# Computed electron affinity, ionisation energy and surface energy of films that contain gallium

The following table holds the electron affinity, ionisation energy and surface energy of 14 films that contain gallium. Each value was obtained from a PBE calculation in ABINIT.

| crystal | crystal structure | film | electron affinity (eV) | ionisation energy (eV) | surface energy (J/m²) |
|---|---|---|---|---|---|
| AlGaPN(11-20) | R3m | 3.5 Å | 3.45 | 5.85 | 0.4 |
| GaAl3N4(010) | Cm | 6.3 Å | 3.36 | 5.84 | 2.1 |
| GaAlP2(11-20) | R3m | 3.9 Å | 3.75 | 5.83 | 0.6 |
| Al4GaP5(11-20) | R3m | 7.8 Å | 4.30 | 5.69 | 0.9 |
| AlGa4P5(100) | I-4m2 | 3.9 Å | 3.73 | 5.69 | 0.6 |
| GaN(10-10) | wurtzite | 8.4 Å | 4.18 | 5.66 | 1.5 |
| AlGa2P2N(010) | Cm | 7.3 Å | 3.79 | 5.53 | 0.7 |
| AlGaInP3(11-20) | P3m1 | 8.0 Å | 4.05 | 5.47 | 0.7 |
| AlGaIn2N4(010) | Cm | 8.4 Å | 4.50 | 5.40 | 1.4 |
| GaP(110) | zinc blende | 11.7 Å | 4.12 | 5.33 | 0.7 |
| AlGa3As2P2(010) | Cm | 6.0 Å | 4.86 | 5.28 | 0.7 |
| Ga3AlAs4(11-20) | P3m1 | 10.1 Å | 3.94 | 5.17 | 0.5 |
| AlGaB2N4(11-20) | P3m1 | 4.3 Å | 3.41 | 4.97 | 1.1 |
| Ga3SbP2(010) | Imm2 | 18.2 Å | 4.04 | 4.55 | 0.7 |

The electron affinity does not follow the surface energy in any evident way.